**Calculated band gaps of crystals that contain magnesium**

We calculated the band gaps for 18 crystals that contain magnesium and collected the results in the table below. The method was AM05, and the program was Quantum ESPRESSO 7.5. Before these calculations, the crystal structures had been relaxed with r2SCAN. Note for beginners: the mean atomic mass was obtained from the chemical formula alone, not from the calculations.

```
crystal              mean atomic mass (u)  band gap (eV)
Mg2TaN3 (C2/m)                       45.3            1.1
YMgAg (P-62m)                        73.7            0.0
Mg3ZnSi2Sn2O12 (P1)                  31.2            2.4
Mg5SeS4 (C2/m)                       32.9            2.4
Mg3Ti2ZnSi2O12 (P1)                  24.1            3.5
MgTi4InC2 (P-6m2)                    44.3            0.0
MgSc2Ga2 (P4/mbm)                    50.7            0.0
MgGaAu2 (P6_3/mmc)                  122.0            0.0
MgO2 (Pa-3)                          18.8            3.8
MgTiSe3 (Cm)                         61.8            0.0
MgZn2CdO4 (Pm)                       41.4            0.7
MgZn3F8 (Immm)                       31.0            4.1
MgZnCd2O4 (P3m1)                     47.3            0.3
MgCd2SnO4 (P3m1)                     54.0            0.0
MgZn2Cu (P4/mmm)                     54.7            0.0
MgZn3Cl8 (Immm)                      42.0            2.9
LaYMgO4 (I4mm)                       45.2            2.7
MgTiO3 (Cm)                          24.0            2.6
```

The band gap and the mean atomic mass tended to move in opposite directions. Crystals whose band gap was larger mostly had a mean atomic mass that was lower. Not all crystals followed this. Compared with MgTi4InC2, MgZnCd2O4 had a larger band gap, 0.3 eV against 0.0 eV, and still a higher mean atomic mass, 47.3 u against 44.3 u. Likewise, MgZn3Cl8 had a larger band gap than Mg3ZnSi2Sn2O12 (2.9 eV versus 2.4 eV). Its mean atomic mass, however, was higher: we obtained 42.0 u for MgZn3Cl8 and 31.2 u for Mg3ZnSi2Sn2O12. Averaged over the 3 crystals that contain cadmium, the band gap was 0.3 eV. Averaged over the others, it was 1.7 eV. With AM05, calculated band gaps usually come out smaller than measured ones.